Below are 9 films that contain silicon. Their ionisation energy and band gap were calculated with WC. The program was SIESTA 5.4.2. The crystal structures were relaxed beforehand with PBEsol.

```
crystal         crystal structure              film  ionisation energy (eV)  band gap (eV)
ZnSiO3(001)                  C2/m             5.5 Å                    7.07          2.689
MgSiO3(100)                  C2/m            20.7 Å                    6.54          3.189
LiSiNO(100)                Pca2_1            13.0 Å                    6.04          3.647
Li4SiGeO6(010)                 Cm            14.2 Å                    5.96          4.149
MgSiAs2(110)                I-42d             8.4 Å                    5.09          0.883
Si5C(100)                    Imm2             3.5 Å                    5.08          0.841
SiGe(110)             zinc blende   5.9 Å, H-capped                    4.68          1.543
Si3Sn(11-20)                  R3m   8.1 Å, H-capped                    4.60          1.099
Si5Ge(010)                   Imm2  11.6 Å, H-capped                    4.53          0.868
```

- No crystal in the table has an ionisation energy above that of ZnSiO3(001), which is 7.07 eV. No crystal has one below that of Si5Ge(010), which is 4.53 eV.
- Crystals with a larger band gap mostly have a higher ionisation energy as well.
- Not every pair follows the trend. For Li4SiGeO6(010), the band gap is 4.149 eV and the ionisation energy is 5.96 eV. For ZnSiO3(001), they are 2.689 eV and 7.07 eV. So Li4SiGeO6(010) has the larger band gap but the lower ionisation energy.
- Split the table into two groups. The 4 crystals that contain oxygen have a mean ionisation energy of 6.40 eV. The rest have a mean of 4.80 eV.